# Table of Young's modulus, minimum optical phonon frequency and maximum zone-centre phonon frequency without LO shift for crystals of space group Cm

The table below gives the Young's modulus, minimum optical phonon frequency and maximum zone-centre phonon frequency without LO shift of 10 crystals of space group Cm, calculated with PET-OMAD-S in UPET 0.3.1.

| crystal | Young's modulus (GPa) | min. optical phonon at Γ (cm⁻¹) | max. phonon at Γ, no LO shift (cm⁻¹) |
|---|---|---|---|
| Na2HgSnSe3S | 22.1 | 44.66 | 307 |
| Na2MgSnSe3S | 16.2 | 46.44 | 323 |
| InTlN2 | 114.2 | 51.37 | 543 |
| Na2ZnSnSe3S | 29.1 | 65.91 | 301 |
| Si4GeSn | 96.7 | 72.90 | 488 |
| TiTa5Si3C3 | 193.3 | 81.80 | 748 |
| YAl2Ga3N6 | 182.1 | 90.30 | 744 |
| Zr3Hf3SiC2N3 | 297.0 | 103.64 | 577 |
| ScGa5N6 | 205.9 | 122.64 | 690 |
| Ti3Mo3C5 | 331.4 | 166.52 | 738 |

Crystals with a higher maximum zone-centre phonon frequency without LO shift tend, on the whole, to have a higher Young's modulus as well. An exception can be seen in YAl2Ga3N6, whose maximum zone-centre phonon frequency without LO shift (744 cm⁻¹) is higher than that of Zr3Hf3SiC2N3 (577 cm⁻¹), while its Young's modulus (182.1 GPa) is lower than that of Zr3Hf3SiC2N3 (297.0 GPa).

Of the crystals in the table, 3 contain selenium. Their mean maximum zone-centre phonon frequency without LO shift is 310 cm⁻¹, while that of the others is 647 cm⁻¹. For YAl2Ga3N6 and Ti3Mo3C5, the maximum zone-centre phonon frequency without LO shift hardly differs (744 cm⁻¹ against 738 cm⁻¹), while the Young's modulus differs clearly (182.1 GPa against 331.4 GPa).